## Computed values for crystals of four elements: formation energy and band gap

Calculations with PBE in Quantum ESPRESSO give the formation energy and band gap of the 7 crystals of four elements listed in the table below. One column stands apart: the mean atomic mass is fixed by the formula and is not a result of the calculations.

| crystal | structure | mean atomic mass (u) | formation energy (eV/atom) | band gap (eV) |
|---|---|---|---|---|
| GaIn4Sb3As2 | R3m | 104.41 | -0.13 | 0.000 |
| ZrHfW2Mo2 | Imm2 | 138.22 | -0.16 | 0.000 |
| Al2AgPtRu2 | P4mm | 93.18 | -0.26 | 0.000 |
| Al3GaAs2N2 | Fmm2 | 41.07 | -0.44 | 0.000 |
| Sr2Zr2GaIr4 | C2/m | 132.92 | -0.47 | 0.000 |
| NaLiTa2Se6 | R3 | 86.57 | -0.73 | 0.661 |
| BaSr3Cl4F4 | I4mm | 51.50 | -3.26 | 5.756 |

The formation energy spans a range from -3.26 eV/atom for BaSr3Cl4F4 up to -0.13 eV/atom for GaIn4Sb3As2. On the whole, the formation energy is lower where the band gap is larger. This is a tendency, not a strict law.

The band gaps here come from PBE, which usually gives values smaller than measured ones.